### Crystals of two elements, calculated minimum optical phonon frequency, heat capacity at 300 K and entropy at 298 K

For 10 crystals of two elements we have calculated the minimum optical phonon frequency, heat capacity at 300 K and entropy at 298 K with PBEsol, and the runs were done in VASP 6.6.1. The results are tabulated below.

| crystal | structure | min. optical phonon at Γ (cm⁻¹) | isobaric heat capacity at 300 K (J/(K·mol of atoms)) | entropy at 298 K (J/(K·mol of atoms)) |
|---|---|---|---|---|
| Ta3Nb | Fm-3m | 128.08 | 25.3 | 39.8 |
| SrCl2 | fluorite | 141.22 | 24.9 | 37.9 |
| W3Si | Pm-3n | 108.75 | 23.5 | 30.4 |
| FeSe2 | Pa-3 | 144.09 | 22.9 | 25.5 |
| AuF | I4_1/amd | 48.47 | 22.8 | 40.7 |
| CaSi2 | R-3m | 169.02 | 22.3 | 24.9 |
| CoSi | P2_13 | 203.22 | 21.3 | 20.1 |
| NiB | Pnma | 179.36 | 19.1 | 17.5 |
| YB2 | P6/mmm | 356.14 | 18.3 | 15.4 |
| CoB | Pnma | 208.25 | 18.1 | 14.8 |

There is a general tendency in the table for a higher entropy at 298 K to go with a lower minimum optical phonon frequency, although it does not hold for every pair. Compare Ta3Nb and W3Si. Although Ta3Nb has the higher entropy at 298 K (39.8 J/(K·mol of atoms), with 30.4 J/(K·mol of atoms) for W3Si), its minimum optical phonon frequency is higher, at 128.08 cm⁻¹ against 108.75 cm⁻¹.